**Crystals that contain lithium: effective electron mass and band gap**

Here we collect calculated effective electron mass and band gap for 8 crystals that contain lithium. The calculations used revPBE and were run in FLEUR. All structures used here were first relaxed with PBE. Keep in mind that the mean atomic mass is taken from the formula and is not an outcome of the calculations.

| crystal | electron mass (mₑ) | mean atomic mass (u) | band gap (eV) |
|---|---|---|---|
| LiCrAsBr (P3m1) | 0.995 | 53.44 | 0.513 |
| Li2TaNbO6 (P4/m) | 0.465 | 38.37 | 2.087 |
| Li4Br3Cl (Pm-3m) | 0.383 | 37.87 | 5.362 |
| Li8Te3O (Pm-3m) | 0.391 | 37.86 | 1.610 |
| LiNiBrO6 (P312) | 1.736 | 26.84 | 1.058 |
| Li8Se3O (Pm-3m) | 0.425 | 25.70 | 2.527 |
| Li8SeS3 (Pm-3m) | 0.405 | 19.22 | 3.209 |
| Li8S3O (Pm-3m) | 0.470 | 13.97 | 3.140 |

Crystals with a larger effective electron mass mostly have a smaller band gap, though this is a tendency and not a strict rule. Li8S3O and Li8Te3O go against this trend. Li8S3O has the larger effective electron mass of the two (0.470 mₑ against 0.391 mₑ), yet its band gap (3.140 eV) is larger than that of Li8Te3O (1.610 eV). Li4Br3Cl has the largest band gap in the table (5.362 eV), and LiCrAsBr the smallest (0.513 eV). For Li8S3O 3.140 eV, Li8Se3O 2.527 eV, Li8Te3O 1.610 eV, where one element moves down its group and the rest is unchanged, the band gap decreases with each step. The band gaps here come from revPBE, which usually gives smaller values than measurement.